We calculated mean nearest-neighbour distance and formation energy for 20 crystals of four elements. The method was PBE and the program was VASP 6.6.1. The results are collected in the table below.

| crystal | structure | mean nearest-neighbour distance (Å) | formation energy (eV/atom) |
|---|---|---|---|
| LuYAl2O6 | R32 | 1.9639 | −3.310 |
| Ba2HfVO6 | P4/mmm | 2.1746 | −2.986 |
| NaAlSiO4 | P6_3 | 1.7619 | −2.731 |
| CsHf2InO6 | P4/mmm | 2.2128 | −2.435 |
| LiZr2SbO6 | P4/mmm | 2.2186 | −2.350 |
| RbGaSiO4 | P6_3 | 1.8734 | −2.336 |
| Ti2Ni2P3F3 | R3 | 2.0713 | −1.324 |
| Ag6WSiO8 | R3 | 1.9036 | −1.066 |
| TiZnCO | R3m | 1.9302 | −0.794 |
| Zn4TeSeS2 | R3m | 2.4230 | −0.645 |
| TaNbGa2N4 | P3m1 | 2.1308 | −0.456 |
| Co2ReWP2 | Pmn2_1 | 2.2302 | −0.404 |
| NbW2CN2 | Pm | 2.0549 | −0.398 |
| HfTiV2Si8 | Cm | 2.4974 | −0.397 |
| BaNi2SiPb | I4mm | 2.5766 | −0.307 |
| Li2MgGe2Sn | R3m | 2.6792 | −0.237 |
| AlInSbAs | Pmn2_1 | 2.5952 | −0.230 |
| Al2In3BAs6 | Cm | 2.4030 | −0.135 |
| Zn2SnAsP | P4mm | 2.5946 | 0.019 |
| In2Ni2AgAu | P-6m2 | 2.6857 | 0.084 |

In2Ni2AgAu has the largest mean nearest-neighbour distance in the table, 2.6857 Å. At the other end, NaAlSiO4 has the smallest mean nearest-neighbour distance, 1.7619 Å. On the whole, a larger mean nearest-neighbour distance goes with a higher formation energy in this table. A few crystals may not follow this. Ba2HfVO6 and Ag6WSiO8 go against this tendency. Ba2HfVO6 has the larger mean nearest-neighbour distance of the two (2.1746 Å and 1.9036 Å), but its formation energy of −2.986 eV/atom is lower than that of Ag6WSiO8, which is −1.066 eV/atom. A useful pair is LuYAl2O6 and TiZnCO. Their mean nearest-neighbour distance is almost equal (1.9639 Å and 1.9302 Å), but the formation energy is −3.310 eV/atom for LuYAl2O6 and −0.794 eV/atom for TiZnCO.